## Calculated values of band gap, effective hole mass and effective electron mass for crystals of three elements

The following table collects the calculated band gap, effective hole mass and effective electron mass of 10 crystals of three elements. The calculations were carried out in VASP at the PBEsol level. Structural relaxation preceded the calculations and was carried out with PBE. No calculation enters the mean atomic mass, which is given by the formula of each crystal.

| crystal | band gap (eV) | hole mass (mₑ) | electron mass (mₑ) | mean atomic mass (u) |
|---|---|---|---|---|
| Ga7Sb3P4 (R3) | 0.55 | 0.096 | 0.039 | 69.80 |
| Zn3Te2S (I-4m2) | 0.89 | 0.195 | 0.091 | 80.57 |
| Y2GaN3 (P-3m1) | 0.90 | 0.517 | 0.333 | 48.26 |
| Na3AsS4 (P-42_1c) | 1.43 | 1.019 | 0.620 | 34.02 |
| AlInO3 (R-3c) | 1.93 | 1.673 | 0.257 | 37.96 |
| VGaO4 (Cmmm) | 0.39 | 1.868 | 0.682 | 30.78 |
| Pb2SO5 (C2/m) | 3.07 | 1.929 | 0.582 | 65.81 |
| ScNbO4 (Cmmm) | 2.03 | 2.208 | 0.822 | 33.64 |
| NaBiO2 (P2_1/m) | 1.41 | 2.498 | 0.439 | 65.99 |
| SiGe3O8 (C2) | 3.55 | 2.829 | 0.520 | 31.16 |

With respect to the effective electron mass, the extremes are ScNbO4 at 0.822 mₑ and Ga7Sb3P4 at 0.039 mₑ. Crystals with a higher mean atomic mass tend to have a smaller effective electron mass. The tendency does not hold for Na3AsS4 and SiGe3O8. With a mean atomic mass of 34.02 u, Na3AsS4 exceeds SiGe3O8 (31.16 u), but the effective electron mass of Na3AsS4, 0.620 mₑ, is larger than that of SiGe3O8, 0.520 mₑ. Averaged over the 6 crystals that contain oxygen, the effective electron mass is 0.550 mₑ, compared with 0.271 mₑ for the others.